# Crystals of two elements: calculated Fermi velocity, density of states near the Fermi level and mean nearest-neighbour distance

Gathered in the table are 17 crystals of two elements, together with their Fermi velocity, density of states near the Fermi level and mean nearest-neighbour distance as calculated with VASP 6.6.1 using r2SCAN+rVV10. Mean atomic masses are included for reference and follow from the formulas rather than from any calculation.

| crystal | structure | mean atomic mass (u) | mean Fermi velocity (×10⁵ m/s) | DOS within 0.2 eV of the Fermi level (states/eV per atom) | mean nearest-neighbour distance (Å) |
|---|---|---|---|---|---|
| CrB | Cmcm | 31.4 | 3.6 | 0.608 | 1.9576 |
| MgAg3 | Cu3Au type | 87.0 | 12.8 | 0.273 | 2.8988 |
| TiAu | CsCl type | 122.4 | 3.6 | 0.794 | 2.8131 |
| TaB2 | P6/mmm | 67.5 | 9.1 | 0.315 | 2.0001 |
| NbAg | CsCl type | 100.4 | 3.6 | 0.688 | 2.8416 |
| TaSe2 | CdI2 type | 113.0 | 5.2 | 0.518 | 2.5964 |
| Al2Ru | antifluorite | 51.7 | 8.2 | 0.383 | 2.5165 |
| ScCl | R-3m | 40.2 | 1.1 | 1.553 | 2.5769 |
| HgTe | NiAs type | 164.1 | 6.7 | 0.421 | 3.0522 |
| InCu3 | Cu3Au type | 76.4 | 11.8 | 0.278 | 2.6853 |
| Ag2Sn | antifluorite | 111.5 | 11.8 | 0.375 | 2.7866 |
| TaO2 | R-3m | 71.0 | 2.8 | 0.801 | 2.0707 |
| SnSe | P4_2/mmc | 98.8 | 5.7 | 0.530 | 2.7887 |
| ZrPt3 | Cu3Au type | 169.1 | 4.0 | 0.151 | 2.8391 |
| HfAl3 | I4/mmm | 64.9 | 6.9 | 0.295 | 2.7694 |
| LaS | rock salt | 85.5 | 7.3 | 0.545 | 2.9326 |
| NbB2 | P6/mmm | 38.2 | 8.5 | 0.323 | 2.0145 |

- Of the crystals in the table, ScCl has the highest density of states near the Fermi level, at 1.553 states/eV per atom, while ZrPt3 has the lowest, at 0.151 states/eV per atom.
- The data suggest that the density of states near the Fermi level is generally lower in crystals whose Fermi velocity is higher.
- A counterexample is provided by Al2Ru, whose Fermi velocity is higher than that of ZrPt3 (8.2 ×10⁵ m/s against 4.0 ×10⁵ m/s) while its density of states near the Fermi level is higher (0.383 states/eV per atom against 0.151 states/eV per atom).